Work function, maximum atomic spin moment and density of states near the Fermi level for a set of films that contain cobalt

Calculations with PBEsol in SIESTA 5.4.2 provided the work function, maximum atomic spin moment and density of states near the Fermi level of 9 films that contain cobalt, which are summarized in the table below.

```json
[
  {"crystal": "La2Co3(110)", "crystal structure": "Cmce", "film": "8.5 Å", "work function (eV)": 2.434, "max. spin moment of an atom (μB)": 1.07, "DOS within 0.2 eV of the Fermi level (states/eV per atom)": 1.046},
  {"crystal": "FeCoNiO3(001)", "crystal structure": "–", "film": "13 Å, Co at the surface", "work function (eV)": 3.885, "max. spin moment of an atom (μB)": 3.72, "DOS within 0.2 eV of the Fermi level (states/eV per atom)": 1.262},
  {"crystal": "CoCuAg(11-20)", "crystal structure": "P3m1", "film": "6.6 Å", "work function (eV)": 4.234, "max. spin moment of an atom (μB)": 1.82, "DOS within 0.2 eV of the Fermi level (states/eV per atom)": 0.884},
  {"crystal": "HfFeCo2(110)", "crystal structure": "–", "film": "9 Å, Fe at the surface", "work function (eV)": 4.250, "max. spin moment of an atom (μB)": 2.92, "DOS within 0.2 eV of the Fermi level (states/eV per atom)": 0.893},
  {"crystal": "Ta2CoRu(110)", "crystal structure": "P4/mmm", "film": "6.4 Å", "work function (eV)": 4.295, "max. spin moment of an atom (μB)": 0.98, "DOS within 0.2 eV of the Fermi level (states/eV per atom)": 0.828},
  {"crystal": "CoCu2Ru(11-20)", "crystal structure": "P3m1", "film": "5.1 Å", "work function (eV)": 4.326, "max. spin moment of an atom (μB)": 1.69, "DOS within 0.2 eV of the Fermi level (states/eV per atom)": 0.984},
  {"crystal": "HfGaCo2(110)", "crystal structure": "–", "film": "9 Å, Ga at the surface", "work function (eV)": 4.478, "max. spin moment of an atom (μB)": 0.77, "DOS within 0.2 eV of the Fermi level (states/eV per atom)": 0.760},
  {"crystal": "CoCu2(001)", "crystal structure": "I4/mmm", "film": "11.0 Å", "work function (eV)": 4.661, "max. spin moment of an atom (μB)": 1.57, "DOS within 0.2 eV of the Fermi level (states/eV per atom)": 0.896},
  {"crystal": "FeCo(110)", "crystal structure": "CsCl type", "film": "9.9 Å", "work function (eV)": 4.707, "max. spin moment of an atom (μB)": 2.86, "DOS within 0.2 eV of the Fermi level (states/eV per atom)": 0.625}
]
```

Of all entries, FeCo(110) shows the lowest density of states near the Fermi level, 0.625 states/eV per atom, and FeCoNiO3(001) the highest, 1.262 states/eV per atom. When the crystals are compared pairwise, the one with the larger work function mostly has the lower density of states near the Fermi level. An exception is found in CoCu2Ru(11-20) and CoCuAg(11-20). The work function is 4.326 eV for CoCu2Ru(11-20) and 4.234 eV for CoCuAg(11-20), so CoCu2Ru(11-20) has the larger work function, while its density of states near the Fermi level, 0.984 states/eV per atom, is higher than that of CoCuAg(11-20), 0.884 states/eV per atom. The comparison of CoCu2(001) with Ta2CoRu(110) also runs against the tendency. Although the work function of CoCu2(001) is larger (4.661 eV against 4.295 eV), its density of states near the Fermi level of 0.896 states/eV per atom is higher than the 0.828 states/eV per atom found for Ta2CoRu(110). CoCu2(001) and FeCo(110) have nearly the same work function (4.661 eV and 4.707 eV), but their density of states near the Fermi level differs clearly: 0.896 states/eV per atom against 0.625 states/eV per atom.